Calculated minimum optical phonon frequency, mean nearest-neighbour distance, formation energy and maximum zone-centre phonon frequency without LO shift for 8 crystals of space group P-6m2 (MACE-MPA-0, MACE).

| crystal | min. optical phonon at Γ (cm⁻¹) | mean nearest-neighbour distance (Å) | formation energy (eV/atom) | max. phonon at Γ, no LO shift (cm⁻¹) |
|---|---|---|---|---|
| InAgBi2 | 33 | 3.00 | 0.059 | 125.6 |
| MnFe2Co | 87 | 2.46 | 0.062 | 214.1 |
| PtRu7 | 59 | 2.65 | 0.019 | 222.9 |
| ZnCo3NiCu3 | 85 | 2.51 | 0.081 | 249.0 |
| EuAlGe | -42 | 2.76 | -0.557 | 329.7 |
| Al2Ga2Cu7 | -47 | 2.44 | -0.114 | 334.4 |
| VMoN2 | 97 | 2.12 | -0.652 | 569.1 |
| W2Mo3N5 | 85 | 2.17 | -0.347 | 592.1 |

The highest formation energy in the table is that of ZnCo3NiCu3 (0.081 eV/atom), the lowest that of VMoN2 (-0.652 eV/atom). Most crystals with a higher maximum zone-centre phonon frequency without LO shift have a lower formation energy, but the trend is not strict. ZnCo3NiCu3 goes against this: its maximum zone-centre phonon frequency without LO shift is higher than that of InAgBi2 (249.0 cm⁻¹ against 125.6 cm⁻¹), yet its formation energy of 0.081 eV/atom is higher than the 0.059 eV/atom of InAgBi2. For EuAlGe and Al2Ga2Cu7 the maximum zone-centre phonon frequency without LO shift is almost equal (329.7 cm⁻¹, 334.4 cm⁻¹), while the formation energy is -0.557 eV/atom for the first and -0.114 eV/atom for the second.

The table gives imaginary frequencies as negative numbers. A structure with such a mode is not stable in this form.